Computed minimum direct gap, electron affinity and ionisation energy of films with (11-20) faces

The table lists the minimum direct gap, electron affinity and ionisation energy of 12 films with (11-20) faces, calculated with HSE06@PBE in GPAW. The calculations use geometries relaxed earlier with PBEsol.

| crystal | crystal structure | film | minimum direct gap (eV) | electron affinity (eV) | ionisation energy (eV) |
|---|---|---|---|---|---|
| CsKPtC2(11-20) | – | 10 Å, Cs at the surface | 1.80 | 0.91 | 2.616 |
| NaLiCl2(11-20) | R-3m | 5.6 Å | 5.61 | 1.58 | 7.186 |
| Na3YCl6(11-20) | R-3 | 3.5 Å | 5.76 | 1.97 | 7.730 |
| Si5Ge(11-20) | P3m1 | 3.9 Å, H-capped | 2.84 | 2.64 | 5.486 |
| Li3AgPCl(11-20) | R3m | 10.6 Å | 2.38 | 2.65 | 4.944 |
| ZnTe(11-20) | wurtzite | 8.5 Å | 2.97 | 2.85 | 5.825 |
| Al2O3(11-20) | R3m | 9.1 Å | 5.23 | 2.94 | 8.050 |
| LiGaO2(11-20) | R-3m | 4.4 Å | 3.71 | 3.17 | 6.815 |
| CdPbSe2(11-20) | R-3m | 4.2 Å | 2.70 | 3.22 | 5.532 |
| Cd2TeSe(11-20) | P3m1 | 8.9 Å | 2.23 | 3.80 | 6.026 |
| InAlN2(11-20) | R3m | 9.9 Å | 2.01 | 4.06 | 6.028 |
| GaSb(11-20) | wurtzite | 6.5 Å | 1.43 | 4.25 | 5.210 |

The minimum direct gap ranges from 1.43 eV for GaSb(11-20) to 5.76 eV for Na3YCl6(11-20). Ranked by minimum direct gap, the crystals largely follow the same ranking in ionisation energy, but the match is not exact. Compare Si5Ge(11-20) and InAlN2(11-20): the minimum direct gap is 2.84 eV for Si5Ge(11-20) and 2.01 eV for InAlN2(11-20), so Si5Ge(11-20) has the larger minimum direct gap. Its ionisation energy is nevertheless lower, at 5.486 eV against 6.028 eV. Likewise, CdPbSe2(11-20) has a larger minimum direct gap than Cd2TeSe(11-20) (2.70 eV and 2.23 eV), while its ionisation energy of 5.532 eV is lower than the 6.026 eV found for Cd2TeSe(11-20). Splitting the table, the 3 crystals that contain chlorine give a mean minimum direct gap of 4.58 eV and the others a mean of 2.77 eV.